Calculated density of states at the Fermi level, volume per atom and density are tabulated for 10 crystals of three elements. Calculations were done with r2SCAN in the unnamed plane-wave code.

\begin{tabular}{lrrrr}
\hline
crystal & structure & DOS at the Fermi level (states/eV per atom) & volume per atom (Å³) & density (g/cm³) \\
\hline
CaZrSi2 & Amm2 & 0.432 & 20.0 & 3.88 \\
SiGe2Sn & P3m1 & 0.029 & 24.9 & 4.86 \\
Ga2CO & P3m1 & 0.114 & 12.3 & 5.64 \\
ZnCuO2 & P4/mmm & 0.363 & 9.4 & 7.07 \\
BaAg2As2 & I4/mmm & 0.318 & 23.5 & 7.09 \\
CdPb2H6 & I4/mmm & 0.081 & 12.7 & 7.72 \\
CoCu5Sn2 & Pmm2 & 0.480 & 13.6 & 9.35 \\
Ni2PdSn & Heusler & 0.555 & 13.7 & 10.35 \\
HgSnPb2 & Cm & 0.498 & 28.7 & 10.62 \\
Ta2GaMo & Heusler & 1.250 & 16.5 & 13.25 \\
\hline
\end{tabular}

A tendency is seen: as the density rises, the density of states at the Fermi level mostly rises with it. Against this trend, the density of states at the Fermi level of CdPb2H6 (0.081 states/eV per atom) is lower than that of CaZrSi2 (0.432 states/eV per atom), even though the density of CdPb2H6 (7.72 g/cm³) is higher than that of CaZrSi2 (3.88 g/cm³). The highest density of states at the Fermi level is found for Ta2GaMo (1.250 states/eV per atom), the lowest for SiGe2Sn (0.029 states/eV per atom).